The densities of states near the Fermi level shown here for 6 crystals of space group P4/nmm come from HISS+SOC calculations run in the unnamed plane-wave code. r2SCAN was used beforehand to relax the crystal structures. Unlike the other columns, the mean atomic mass comes directly from the formula.

\begin{tabular}{lrr}
\hline
crystal & DOS within 0.2 eV of the Fermi level (states/eV per atom) & mean atomic mass (u) \\
\hline
TiCuW & 0.38 & 98 \\
TiNbCu & 0.71 & 68 \\
TiTaCu & 0.75 & 97 \\
BaIrGe & 0.54 & 134 \\
Sc2Sb & 0.70 & 71 \\
TiCuMo & 0.36 & 69 \\
\hline
\end{tabular}

No clear relation between density of states near the Fermi level and mean atomic mass can be seen in this table. The highest density of states near the Fermi level in the table belongs to TiTaCu (0.75 states/eV per atom), the lowest to TiCuMo (0.36 states/eV per atom).